# Crystals that contain tellurium: effective electron mass and mean nearest-neighbour distance

The following values of effective electron mass and mean nearest-neighbour distance were obtained by calculation for 18 crystals that contain tellurium. All calculations used PBE as implemented in VASP.

| crystal | structure | electron mass (mₑ) | mean nearest-neighbour distance (Å) |
|---|---|---|---|
| ZnCd3Te2Se2 | Cm | 0.052 | 2.65 |
| ZnCd2Te2Se | Imm2 | 0.055 | 2.70 |
| ZnCd3Te4 | P3m1 | 0.059 | 2.79 |
| MgCd4Te5 | Imm2 | 0.081 | 2.85 |
| Mg2CdHgTe3S | Pmm2 | 0.105 | 2.68 |
| Mg4Zn3HgTe6Se2 | Cm | 0.114 | 2.64 |
| Bi2Sb2Te5Se | Pm | 0.122 | 3.02 |
| KBiTe2 | R-3m | 0.146 | 3.28 |
| Sr2YInTe5 | Cmc2_1 | 0.199 | 3.01 |
| Mg6Te5S | Cm | 0.216 | 2.70 |
| Mg8Te3SeS4 | P3m1 | 0.237 | 2.54 |
| SrLi3InTe4 | P-43m | 0.279 | 2.90 |
| Na2YTe2F | Cmmm | 0.362 | 2.74 |
| CdHg5Te6 | C2 | 0.364 | 2.75 |
| KLuTeSe | Pmm2 | 0.408 | 2.89 |
| Mg3PbTe2Se2 | Pm | 0.664 | 2.71 |
| Ba2WTeO8 | I-4 | 1.006 | 1.99 |
| Ag2P2TeS5 | Cm | 1.687 | 2.20 |

The values of the effective electron mass and of the mean nearest-neighbour distance appear unrelated in this table. The largest mean nearest-neighbour distance in the table is that of KBiTe2, at 3.28 Å, and the smallest is that of Ba2WTeO8, at 1.99 Å.